The outward shift of the neighbours, defect formation energy and maximum shift of a host atom given below for 6 point defects in crystals that contain selenium were obtained from PBE+D3(BJ) calculations performed with the unnamed code.

```
crystal     crystal structure                                             defect  mean outward shift of neighbours (Å)  defect formation energy (eV)  max. shift of a host atom (Å)
Hf2TeSe2S                  Pm                 Se-on-S antisite, cell of 24 atoms                                 0.023                          0.52                           0.03
Bi2TeSe2                 R-3m                Bi-on-Se antisite, cell of 35 atoms                                 0.007                          1.11                           0.08
Pt5Se8S2                P-3m1  Pt-on-Se antisite (site 2 of 4), cell of 45 atoms                                -0.048                          0.91                           0.16
Bi2Se3                   Pnma  Bi-on-Se antisite (site 2 of 3), cell of 40 atoms                                 0.111                          0.96                           0.16
TiSn3Se4S4               P3m1         Sn vacancy (site 1 of 3), cell of 47 atoms                                -0.061                          2.78                           1.07
Ga3InSe4               P2_1/m                       In vacancy, cell of 31 atoms                                -0.352                          2.22                           1.39
```

As a rule, though not in every case, the maximum shift of a host atom is larger for crystals whose defect formation energy is higher. The trend does not hold for the Bi-on-Se antisite in Bi2TeSe2 and the Pt-on-Se antisite in Pt5Se8S2. The defect formation energy is higher for the Bi-on-Se antisite in Bi2TeSe2 (1.11 eV) than for the Pt-on-Se antisite in Pt5Se8S2 (0.91 eV), but the maximum shift of a host atom of the Bi-on-Se antisite in Bi2TeSe2, 0.08 Å, is smaller than the 0.16 Å of the Pt-on-Se antisite in Pt5Se8S2. The values of defect formation energy span the interval between 0.52 eV, for the Se-on-S antisite in Hf2TeSe2S, and 2.78 eV, for the Sn vacancy in TiSn3Se4S4. Only neutral defects were treated, with the pure elements taken as the source and sink of exchanged atoms.